The table lists defect formation energy and outward shift of the neighbours for 20 point defects in crystals that contain magnesium, all computed with SevenNet-0 in SevenNet 0.13.0.

| crystal | crystal structure | defect | defect formation energy (eV) | mean outward shift of neighbours (Å) |
|---|---|---|---|---|
| Mg5ZnO6 | Cm | Mg vacancy (site 5 of 5), cell of 35 atoms | 7.19 | 0.193 |
| MgSiN2 | P3m1 | Si vacancy, cell of 35 atoms | 6.93 | 0.312 |
| Mg2SiGeO6 | R3 | O vacancy (site 2 of 2), cell of 39 atoms | 6.27 | 0.013 |
| MgZnSiO4 | Imma | O vacancy (next to 1 Mg, 1 Si and 2 Zn), cell of 27 atoms | 5.47 | -0.167 |
| MgF2 | P4_2/mnm | F vacancy, cell of 23 atoms | 5.14 | 0.187 |
| Mg4SiGeO8 | P3m1 | Si-on-Mg antisite (site 1 of 2), cell of 28 atoms | 5.08 | 0.116 |
| MgZn5O6 | Cm | O vacancy (site 3 of 6), cell of 35 atoms | 5.05 | -0.169 |
| MgGeO3 | R32 | Ge-on-Mg antisite, cell of 40 atoms | 5.04 | 0.070 |
| Mg2GeO4 | Imma | O vacancy (site 4 of 4), cell of 27 atoms | 4.58 | -0.195 |
| MgZn2O3 | I-4m2 | O vacancy (next to 4 Zn), cell of 29 atoms | 4.57 | -0.218 |
| Mg2HfSiO6 | R3 | Mg-on-Si antisite, cell of 40 atoms | 4.04 | 0.216 |
| MgHgF4 | Cmmm | F vacancy (2-fold site), −0.8% biaxial strain in the (100) plane, cell of 23 atoms | 2.86 | 0.233 |
| MgAl2O4 | Imma | Mg-on-Al antisite (4-fold site), cell of 28 atoms | 2.83 | 0.121 |
| CaMg2Bi2 | P-3m1 | Bi vacancy, cell of 29 atoms | 1.98 | -0.111 |
| Mg2Si | antifluorite | Mg-on-Si antisite, cell of 48 atoms | 1.75 | 0.142 |
| Mg2Zn2CdO5 | R3m | Cd-on-Zn antisite (site 1 of 2), cell of 30 atoms | 0.99 | 0.172 |
| Mg2Ga3Ru | R-3m | Mg vacancy, cell of 23 atoms | 0.83 | -0.022 |
| MgSiAs2 | R-3m | Mg vacancy, cell of 51 atoms | 0.71 | 0.054 |
| Mg2Zn3S5 | R3m | Mg-on-Zn antisite (site 3 of 3), cell of 30 atoms | -1.19 | 0.064 |
| MgZnO2 | P-4m2 | Mg-on-Zn antisite, cell of 64 atoms | -2.37 | -0.020 |

The defect formation energy says little about the outward shift of the neighbours here.

Energies refer to neutral defects, and the pure elements serve as the reservoir for exchanged atoms.